Below you will find 11 crystals of three elements. Their effective hole mass, band gap and effective electron mass were calculated with PBE, and SIESTA 5.4.2 was the program used. The structures used here were relaxed beforehand with a different method, LDA. The column with the mean atomic mass is worked out from the formula and is not an output of the calculations.

```
crystal,structure,hole mass (mₑ),band gap (eV),mean atomic mass (u),electron mass (mₑ)
ZnCd6S7,I-4m2,0.3,1.51,68.9,0.146
Ta3NbO10,Pm,4.8,2.80,56.8,0.691
TiGe3C4,P3m1,0.5,1.05,39.2,0.465
GaAlSb2,Cm,0.1,0.63,85.1,0.092
HgPbS2,R3m,0.7,1.00,118.0,0.243
K3NaS2,Fd-3m,2.8,1.95,34.1,0.324
NaAu3S2,Fd-3m,0.6,0.40,113.0,0.139
Zn5Hg3S8,Pm,0.4,1.12,74.1,0.134
Y2Si3O9,P6_3/mcm,3.4,4.88,29.0,0.616
ZnPbS2,R3m,0.6,0.58,84.2,0.463
WAs2O7,P2_1/c,2.0,2.66,44.6,1.090
```

The largest effective electron mass belongs to WAs2O7, at 1.090 mₑ. At the other end sits GaAlSb2, whose effective electron mass of 0.092 mₑ is the smallest in the table. As a general pattern, the effective hole mass tends to be larger where the effective electron mass is larger. Some crystals may not follow it. Exceptions do occur, such as TiGe3C4 compared with HgPbS2. With 0.465 mₑ against 0.243 mₑ, TiGe3C4 has the larger effective electron mass, but its effective hole mass (0.5 mₑ) is smaller than that of HgPbS2 (0.7 mₑ). On average, the effective electron mass is 0.799 mₑ for the 3 crystals that contain oxygen and 0.251 mₑ for the remaining ones.